## Crystals that contain magnesium and their computed band gap and formation energy

For 9 crystals that contain magnesium I ran PBE calculations in VASP. The table shows the resulting band gap and formation energy.

\begin{tabular}{lrr}
\hline
crystal & band gap (eV) & formation energy (eV/atom) \\
\hline
MgCd3 (P-6m2) & 0.0 & -0.0269 \\
MgZrO3 (I4/mcm) & 2.0 & -2.7792 \\
MgF2 (Imma) & 6.4 & -3.4533 \\
Mg14SiBi (Amm2) & 0.0 & 0.0200 \\
MgZn2O3 (P6\_3mc) & 1.3 & -1.8482 \\
MgCu2GeTe4 (I-4) & 0.0 & -0.2677 \\
Ba3Mg2Hf3Sb10 (Amm2) & 0.0 & -0.3789 \\
Mg2WMoH4O10 (P1) & 4.1 & -1.9501 \\
MgZn5Al3GaO12 (Cm) & 1.7 & -2.0558 \\
\hline
\end{tabular}

Crystals with a larger band gap mostly have a lower formation energy, though not in every case. I'd point to Mg2WMoH4O10 and MgZrO3 as one exception. The band gap is 4.1 eV for Mg2WMoH4O10 and 2.0 eV for MgZrO3, while the formation energy is -1.9501 eV/atom for Mg2WMoH4O10 and -2.7792 eV/atom for MgZrO3, so the formation energy of Mg2WMoH4O10 is higher despite its larger band gap. Taking only the 4 crystals that contain oxygen, the average formation energy is -2.1583 eV/atom. The remaining crystals average -0.8214 eV/atom. I would expect the measured band gaps to be larger, since PBE usually underestimates them.